Results for crystals of space group R3c: formation energy and elastic constant C33

I computed the formation energy and elastic constant C33 of 14 crystals of space group R3c at the PBEsol level with VASP 6.6.1, and the table below summarizes the values.

| crystal | formation energy (eV/atom) | C33 (GPa) |
|---|---|---|
| Au3PS3 | -0.05 | 44.1 |
| GaInS3 | -0.56 | 124.2 |
| AlGaSe3 | -0.61 | 133.2 |
| AlInS3 | -0.81 | 137.3 |
| NaBiO3 | -1.19 | 144.9 |
| LiBiO3 | -1.31 | 173.5 |
| CdTiO3 | -2.33 | 176.1 |
| YInO3 | -2.64 | 176.3 |
| ZrCdO3 | -2.52 | 206.9 |
| RuBiO3 | -1.04 | 217.9 |
| GaInO3 | -1.79 | 234.6 |
| AlInO3 | -2.36 | 250.9 |
| CuSiO3 | -1.73 | 371.9 |
| ZnSiO3 | -2.18 | 382.3 |

Looking at the formation energies and elastic constants C33 together, a higher formation energy is mostly accompanied by a lower elastic constant C33. For CuSiO3 and YInO3, the trend is reversed: CuSiO3 has the higher formation energy of the two (-1.73 eV/atom and -2.64 eV/atom), but the elastic constant C33 of CuSiO3 (371.9 GPa) is higher than that of YInO3 (176.3 GPa). Another exception concerns RuBiO3 and CdTiO3. Although the formation energy of RuBiO3 is higher (-1.04 eV/atom compared with -2.33 eV/atom), its elastic constant C33 (217.9 GPa) is higher than that of CdTiO3 (176.1 GPa). The lowest elastic constant C33 in this set is that of Au3PS3 (44.1 GPa), and the highest is that of ZnSiO3 (382.3 GPa).